Crystals of space group R3m: mean nearest-neighbour distance, effective electron mass and band gap

Here you find calculated mean nearest-neighbour distance, effective electron mass and band gap for 11 crystals of space group R3m. The method is r2SCAN, and the program is the unnamed code.

```
crystal      mean nearest-neighbour distance (Å)  electron mass (mₑ)  band gap (eV)
Y2ScInN4                                    2.35                0.40           1.22
Al2Ga2InSb5                                 2.68                0.04           0.40
HfSi7C8                                     1.90                0.51           1.34
Si3SnO8                                     1.63                0.78           3.92
CuSiAsS                                     2.22                0.25           0.39
Al3Ga2As5                                   2.46                0.10           1.48
ZrTiPb2O6                                   2.05                1.44           3.00
YSc5In2N8                                   2.28                0.49           1.01
Al3In2As2P3                                 2.43                0.36           1.24
KTaO3                                       2.14                0.43           2.66
CaInAsSe                                    2.71                0.07           0.73
```

ZrTiPb2O6 has the largest effective electron mass in the table, with 1.44 mₑ. Al2Ga2InSb5 has the smallest effective electron mass, with 0.04 mₑ. Compare the effective electron mass and mean nearest-neighbour distance columns. Mostly, where the effective electron mass is larger, the mean nearest-neighbour distance is smaller. Compare Y2ScInN4 (effective electron mass 0.40 mₑ, mean nearest-neighbour distance 2.35 Å) with CuSiAsS (effective electron mass 0.25 mₑ, mean nearest-neighbour distance 2.22 Å). Y2ScInN4 has the larger effective electron mass, yet the larger mean nearest-neighbour distance. Split the table into two groups. The 3 crystals that contain oxygen have a mean effective electron mass of 0.88 mₑ. The rest have a mean of 0.28 mₑ.